Crystals of the CsCl type: calculated mean nearest-neighbour distance, density of states near the Fermi level and Fermi velocity

For 7 crystals of the CsCl type I calculated the mean nearest-neighbour distance, density of states near the Fermi level and Fermi velocity with PBEsol in CP2K. The results are in the table that follows.

```
crystal,mean nearest-neighbour distance (Å),DOS within 0.2 eV of the Fermi level (states/eV per atom),mean Fermi velocity (×10⁵ m/s)
NiSi,2.437,0.3,6.908
LiZn,2.627,0.3,10.668
AlAg,2.777,0.4,8.897
ZnIn,2.988,0.4,15.445
NaHg,3.133,0.4,11.027
YMg,3.280,1.2,3.251
LaIn,3.388,0.5,3.345
```

In general, a larger mean nearest-neighbour distance goes with a higher density of states near the Fermi level in this set, with some exceptions. One exception is LaIn: its mean nearest-neighbour distance is larger than that of YMg (3.388 Å against 3.280 Å), yet its density of states near the Fermi level is lower (0.5 states/eV per atom against 1.2 states/eV per atom). The mean nearest-neighbour distance ranges from 2.437 Å for NiSi to 3.388 Å for LaIn.